Computed values for crystals of space group Fmm2: maximum atomic spin moments

Below, the maximum atomic spin moments of 6 crystals of space group Fmm2 are shown. These values were obtained from SCAN calculations in VASP. A separate method, PBEsol, was used earlier to relax the structures. The column of mean atomic mass comes from the formula, not from the calculations.

```
crystal    mean atomic mass (u)  max. spin moment of an atom (μB)
LuVIn                     113.6                             2.585
LuVCd                     112.8                             2.708
CoCu2SnS4                  54.1                             2.205
Li2VSe2                    44.6                             2.578
Fe3NiB2                    41.3                             2.511
Li2VS2                     25.8                             1.784
```

A tendency is seen between mean atomic mass and maximum atomic spin moment. Where the mean atomic mass is higher, the maximum atomic spin moment is mostly larger too. Against this tendency, the maximum atomic spin moment of LuVIn (2.585 μB) is smaller than that of LuVCd (2.708 μB), although LuVIn has a higher mean atomic mass (113.6 u against 112.8 u). The maximum atomic spin moment ranges from 1.784 μB for Li2VS2 to 2.708 μB for LuVCd.